For 8 crystals of space group Cmcm we tabulate the formation energies. These are computed results, obtained with PBEsol using Quantum ESPRESSO. Bear in mind that the mean atomic mass is a property of the formula alone and not an output of the calculations.

```
crystal      mean atomic mass (u)  formation energy (eV/atom)
Re3B                       142.36                      −0.226
Hf3Co2Ge3                  108.90                      −0.717
RuPbO3                      71.25                      −1.049
Ti3TaZn2Si2                 63.94                      −0.412
SrNbO3                      45.70                      −2.831
CsLi2Cl3                    42.19                      −1.921
CaMoO3                      36.80                      −2.422
MgNb2O5                     36.26                      −2.565
```

Of the crystals listed, Re3B has the highest formation energy (−0.226 eV/atom) and SrNbO3 the lowest (−2.831 eV/atom). As a general trend, a crystal with a higher mean atomic mass tends to have a higher formation energy too. The trend does not hold for SrNbO3 and CaMoO3. Although the mean atomic mass of SrNbO3 is higher (45.70 u against 36.80 u), its formation energy of −2.831 eV/atom is lower than the −2.422 eV/atom of CaMoO3. The mean formation energy is −2.217 eV/atom among the 4 crystals that contain oxygen and −0.819 eV/atom among those that do not.